Crystals that contain selenium: minimum direct gaps

Table of minimum direct gaps for 8 crystals that contain selenium. The calculations were done in VASP 6.6.1 with optB86b-vdW. All geometries had been relaxed with PBE+D3(BJ) before this step. The mean atomic mass doesn't depend on the calculations at all. It follows from the formula.

<table>
<tr><th>crystal</th><th>structure</th><th>mean atomic mass (u)</th><th>minimum direct gap (eV)</th></tr>
<tr><td>Bi3Te2Se</td><td>P3m1</td><td>160.2</td><td>0.2</td></tr>
<tr><td>Ga4Te2SeS</td><td>P3m1</td><td>80.6</td><td>0.5</td></tr>
<tr><td>ZrSeS</td><td>C2/m</td><td>67.4</td><td>0.5</td></tr>
<tr><td>PtSnSe2S2</td><td>P2/m</td><td>89.3</td><td>0.5</td></tr>
<tr><td>SnSeS</td><td>P3m1</td><td>76.6</td><td>0.7</td></tr>
<tr><td>ZrSnSeS3</td><td>P3m1</td><td>64.2</td><td>1.1</td></tr>
<tr><td>HfSn2Se3S3</td><td>P3m1</td><td>83.2</td><td>1.1</td></tr>
<tr><td>W2SeS3</td><td>Pmm2</td><td>90.5</td><td>1.2</td></tr>
</table>

We see no clear connection between minimum direct gap and mean atomic mass for these crystals.